For 10 crystals of space group R-3m, the minimum direct gap and mean nearest-neighbour distance were calculated with rev-vdW-DF2 using VASP, and the results are collected in the table below.

| crystal | minimum direct gap (eV) | mean nearest-neighbour distance (Å) |
|---|---|---|
| GeSb2Te4 | 0.253 | 3.01 |
| BSe | 2.927 | 1.89 |
| GeSnSb4Te8 | 0.163 | 3.05 |
| LuTlSe2 | 1.725 | 2.94 |
| Si3Ge3N8 | 2.703 | 1.89 |
| TiCdCl6 | 1.895 | 2.40 |
| ZrS2 | 1.489 | 2.57 |
| Pb2TeSe | 0.546 | 3.13 |
| GaSe | 0.537 | 2.47 |
| PbBi2Te4 | 0.438 | 3.15 |

The minimum direct gap ranges from 0.163 eV for GeSnSb4Te8 to 2.927 eV for BSe. The minimum direct gap and the mean nearest-neighbour distance broadly move in opposite directions: crystals with a larger minimum direct gap mostly show a smaller mean nearest-neighbour distance. Compare LuTlSe2 with GaSe: the former has the larger minimum direct gap, at 1.725 eV against 0.537 eV, but its mean nearest-neighbour distance of 2.94 Å is larger than the 2.47 Å of GaSe.